# Calculated volumes per atom of crystals that contain lead

Calculations with PBEsol in ABINIT 10.8.3 were carried out for 10 crystals that contain lead. The table gives the resulting volumes per atom. The mean atomic mass requires no calculation of the crystal, as it is fixed by the chemical formula.

```json
[
  {"crystal": "Zr2SnPbO6", "structure": "P4/mmm", "volume per atom (Å³)": 14.13, "mean atomic mass (u)": 60},
  {"crystal": "PbGeO3", "structure": "cubic perovskite", "volume per atom (Å³)": 11.33, "mean atomic mass (u)": 66},
  {"crystal": "Zr2TiPb3O9", "structure": "P3m1", "volume per atom (Å³)": 13.68, "mean atomic mass (u)": 66},
  {"crystal": "BaSn2PbO6", "structure": "Amm2", "volume per atom (Å³)": 13.96, "mean atomic mass (u)": 68},
  {"crystal": "SiGePbC", "structure": "R3m", "volume per atom (Å³)": 17.82, "mean atomic mass (u)": 80},
  {"crystal": "CsPbBr3", "structure": "cubic perovskite", "volume per atom (Å³)": 40.42, "mean atomic mass (u)": 116},
  {"crystal": "CsPbIBrCl", "structure": "Pmmm", "volume per atom (Å³)": 41.73, "mean atomic mass (u)": 116},
  {"crystal": "PbSe", "structure": "zinc blende", "volume per atom (Å³)": 39.06, "mean atomic mass (u)": 143},
  {"crystal": "TlPbI2Br", "structure": "P2_1/m", "volume per atom (Å³)": 43.55, "mean atomic mass (u)": 149},
  {"crystal": "PbTe", "structure": "zinc blende", "volume per atom (Å³)": 46.81, "mean atomic mass (u)": 167}
]
```

In general, the volume per atom is larger where the mean atomic mass is higher, with some exceptions. Not every pair follows the trend, however. PbGeO3 has a higher mean atomic mass than Zr2SnPbO6, with 66 u compared with 60 u, but its volume per atom of 11.33 Å³ is smaller than the 14.13 Å³ of Zr2SnPbO6. Of the crystals in the table, PbTe has the largest volume per atom at 46.81 Å³, and PbGeO3 the smallest at 11.33 Å³. The mean volume per atom is 13.28 Å³ for the 4 crystals that contain oxygen and 38.23 Å³ for all other crystals in the table.